### Change in volume per atom and density of states near the Fermi level of point defects in crystals that contain platinum

Here are 14 point defects in crystals that contain platinum with their change in volume per atom and density of states near the Fermi level. The values come from PBEsol calculations run in the unnamed code.

```
crystal,crystal structure,defect,change in volume (%),DOS within 0.4 eV of the Fermi level (states/eV per atom)
V3Pt,Pm-3n,"Cu-doped, cell of 32 atoms",-0.74,1.217
Pt3Sn,Cmmm,"Bi-doped, −1.5% biaxial strain in the (110) plane, cell of 32 atoms",0.95,0.368
AlPt3,P4/mbm,"Sn-doped, cell of 32 atoms",1.25,0.531
NaPt3B,P6/mmm,25% Se,6.24,0.339
Fe4Ni7Pt5,P-4m2,20% Ag,0.66,0.933
AgPtBi2,P-3m1,"Sb-doped, cell of 36 atoms",-0.45,0.388
PtSn3P2,P1,8.33% Ge,0.52,0.222
Ag3Pt,Cu3Au type,"Ni-doped, cell of 32 atoms",-0.71,0.465
ZnAgPt2,Pmmm,"In-doped, +1% biaxial strain in the (100) plane, cell of 32 atoms",0.51,0.342
Al2Pt,antifluorite,12.5% Zn,0.08,0.370
FeCoPt2,Cmmm,25% Ni,-0.14,1.012
Y3Pt4,R-3,"In-doped, cell of 28 atoms",1.35,0.507
SrPtSb,P-6m2,"25% Sn, +0.75% biaxial strain in the (0001) plane",-0.21,0.499
CoPtO2,R-3m,"Zn-doped, cell of 28 atoms",1.50,0.601
```

Cu-doped V3Pt has the highest density of states near the Fermi level in the table at 1.217 states/eV per atom, and PtSn3P2 with 8.33% Ge the lowest at 0.222 states/eV per atom. Sorting by density of states near the Fermi level tells little about change in volume per atom. The two look unrelated in this set. Look at NaPt3B with 25% Se and In-doped ZnAgPt2: density of states near the Fermi level of 0.339 states/eV per atom and 0.342 states/eV per atom, nearly equal, change in volume per atom of 6.24 % and 0.51 %, clearly not.